### Crystals that contain indium: computed formation energy, estimated Vickers hardness and longitudinal speed of sound

Listed here are the formation energy, estimated Vickers hardness and longitudinal speed of sound of 11 crystals that contain indium. All values were obtained from MACE-MPA-0 calculations run in MACE 0.3.16.

| crystal | structure | formation energy (eV/atom) | estimated Vickers hardness (GPa) | longitudinal speed of sound (km/s) |
|---|---|---|---|---|
| GaIn3Sb4 | Cm | −0.1270 | 3 | 3.5 |
| InAlSb2 | R3m | −0.1282 | 3 | 3.8 |
| Ga2InBSb4 | P3m1 | 0.1231 | 3 | 3.9 |
| In5As4P | Cm | −0.2447 | 3 | 4.1 |
| AlGaIn4As6 | Cm | −0.2841 | 4 | 4.2 |
| AlGaInSbAs2 | C2 | −0.2628 | 4 | 4.3 |
| GaIn5As3P3 | Cm | −0.2571 | 4 | 4.4 |
| In3AsP2 | Cm | −0.2329 | 4 | 4.5 |
| AlGaInAs3 | Cm | −0.3427 | 4 | 4.5 |
| Al3In2As5 | Imm2 | −0.3696 | 4 | 4.8 |
| Al2In2AsP3 | Pm | −0.3722 | 5 | 5.6 |

- Formation energy and estimated Vickers hardness run roughly against each other: the crystals with a higher formation energy mostly have a lower estimated Vickers hardness.
- A counterexample is given by In3AsP2 and In5As4P. Although In3AsP2 has the higher formation energy (−0.2329 eV/atom against −0.2447 eV/atom), a higher estimated Vickers hardness is obtained for it (4 GPa against 3 GPa).
- A mean formation energy of −0.2958 eV/atom is obtained for the 8 crystals that contain arsenic, compared with −0.0440 eV/atom for the others.
- In terms of formation energy, Ga2InBSb4 comes out on top with 0.1231 eV/atom, and Al2In2AsP3 at the bottom with −0.3722 eV/atom.